## Calculated change in volume per atom and maximum gap near the Fermi level of point defects in crystals that contain copper

I calculated the change in volume per atom and maximum gap near the Fermi level of 11 point defects in crystals that contain copper with r2SCAN+D3(BJ)-ATM, running the unnamed code, and set out the values in the table below.

| crystal | crystal structure | defect | change in volume (%) | max. gap near the Fermi level (eV) |
|---|---|---|---|---|
| CsCuC2 | P4_2/mmc | N-doped, cell of 32 atoms | -1.1 | 1.552 |
| CuBC4N4 | P-43m | Se-doped, cell of 40 atoms | 3.6 | 1.507 |
| CuPN2 | I-42d | Sb-doped, cell of 40 atoms | 3.5 | 1.392 |
| ZnCu2GeS4 | Pmn2_1 | Si-doped, cell of 32 atoms | -0.8 | 1.111 |
| ZnCu2SiSe4 | I-4 | Ga-doped, cell of 32 atoms | 1.4 | 0.838 |
| GaCuSeS | Cc | I-doped, +0.75% biaxial strain in the (001) plane, cell of 32 atoms | 3.1 | 0.702 |
| Cu2ZnSnS4 | I-4 | Ca-doped, cell of 32 atoms | 1.3 | 0.611 |
| CuSbS2 | Pnma | 6.25% I | 3.7 | 0.595 |
| MgCu2GeTe4 | I-42m | Cd-doped, cell of 32 atoms | 2.9 | 0.438 |
| GaCuSe2 | I-42d | V-doped, cell of 40 atoms | 1.3 | 0.371 |
| Cu2O | Pn-3m | 12.5% Be | -7.9 | 0.331 |

I can see no clear relation between change in volume per atom and maximum gap near the Fermi level in this table. The maximum gap near the Fermi level ranges from 0.331 eV for Cu2O with 12.5% Be to 1.552 eV for N-doped CsCuC2.